## Crystals that contain ruthenium: density, mean nearest-neighbour distance and density of states near the Fermi level

This log entry collects the density, mean nearest-neighbour distance and density of states near the Fermi level of 13 crystals that contain ruthenium, calculated at the PBE level in VASP 6.6.1. Unlike the other columns, the mean atomic mass was not obtained from the calculations. It follows from the formula.

\begin{tabular}{lrrrr}
\hline
crystal & density (g/cm³) & mean nearest-neighbour distance (Å) & mean atomic mass (u) & DOS within 0.2 eV of the Fermi level (states/eV per atom) \\
\hline
SrCaRu2O6 (P4/mmm) & 5.8 & 2.1340 & 43 & 0.404 \\
Nb2Ru3N5 (R-3m) & 9.1 & 2.1611 & 56 & 0.682 \\
Hf4RuN5 (I4/mmm) & 12.9 & 2.1917 & 89 & 0.336 \\
Ru2BSb (P2\_1) & 9.1 & 2.2632 & 84 & 0.704 \\
NiIrRuSi6 (I4mm) & 6.5 & 2.4078 & 58 & 0.414 \\
RuSi (Pnma) & 7.9 & 2.4533 & 65 & 0.693 \\
AlNiIrRu (R3m) & 11.6 & 2.4644 & 95 & 1.179 \\
FeRu (R-3m) & 10.2 & 2.6053 & 78 & 1.211 \\
Ga3Ru5 (Cmmm) & 10.6 & 2.6122 & 89 & 0.684 \\
Al4AgPtRu2 (R-3m) & 8.9 & 2.6135 & 77 & 0.594 \\
PtRu2 (C2/c) & 15.3 & 2.6951 & 132 & 1.058 \\
SrRuSe3 (cubic perovskite) & 5.7 & 2.6960 & 85 & 1.863 \\
Nb2AgRu3 (R-3m) & 10.2 & 2.7159 & 99 & 1.635 \\
\hline
\end{tabular}

Sorting by mean nearest-neighbour distance roughly sorts by density of states near the Fermi level as well, with a larger mean nearest-neighbour distance usually meaning a higher density of states near the Fermi level. An exception is Al4AgPtRu2 against Ru2BSb. Its mean nearest-neighbour distance is larger (2.6135 Å against 2.2632 Å), yet its density of states near the Fermi level is lower (0.594 states/eV per atom against 0.704 states/eV per atom). Of all entries, Nb2AgRu3 comes out with the largest mean nearest-neighbour distance (2.7159 Å) and SrCaRu2O6 with the smallest mean nearest-neighbour distance (2.1340 Å). Densities here are likely slightly too low, since PBE usually gives volumes slightly larger than measured.